We start with 13 crystals that contain hafnium. Their transverse speed of sound, Poisson's ratio, elastic constant C13 and elastic constant C44 were calculated with SevenNet-l3i5 in SevenNet, and the table shows the results.

| crystal | structure | transverse speed of sound (km/s) | Poisson's ratio | C13 (GPa) | C44 (GPa) |
|---|---|---|---|---|---|
| Cs2HfI3Br3 | R3m | 0.85 | 0.310 | 5 | 3.16 |
| HfGeSe4 | I4_1/a | 1.82 | 0.359 | 52 | 22.13 |
| HfGeS4 | I4_1/a | 2.41 | 0.351 | 70 | 26.92 |
| HfVN2 | P4/mmm | 2.88 | 0.366 | 180 | 45.83 |
| HfCrN2 | P4/mmm | 2.70 | 0.360 | 170 | 46.69 |
| Hf3Si3N8 | R3 | 3.05 | 0.308 | 94 | 65.16 |
| ZrHf2TaN4 | I-4m2 | 2.83 | 0.342 | 170 | 68.45 |
| Hf4CrN5 | I4/m | 2.50 | 0.361 | 166 | 74.57 |
| BaSrHf2O6 | P4/mmm | 3.53 | 0.249 | 79 | 82.31 |
| Hf3Ge3N8 | R-3m | 3.46 | 0.263 | 108 | 91.69 |
| Ba3HfTi2O9 | P-3m1 | 3.78 | 0.248 | 91 | 93.13 |
| ZrHfN2 | P4/mmm | 3.42 | 0.295 | 137 | 93.74 |
| Hf3C2N | I4/mmm | 3.48 | 0.246 | 132 | 142.78 |

If you sort the table by transverse speed of sound, you will find that a higher transverse speed of sound generally means a higher elastic constant C44. Not every pair follows this pattern. Compare HfVN2 and Hf4CrN5: HfVN2 has the higher transverse speed of sound, 2.88 km/s to 2.50 km/s, and still its elastic constant C44, 45.83 GPa, is lower than the 74.57 GPa of Hf4CrN5. The elastic constant C44 ranges from 3.16 GPa for Cs2HfI3Br3 up to 142.78 GPa for Hf3C2N.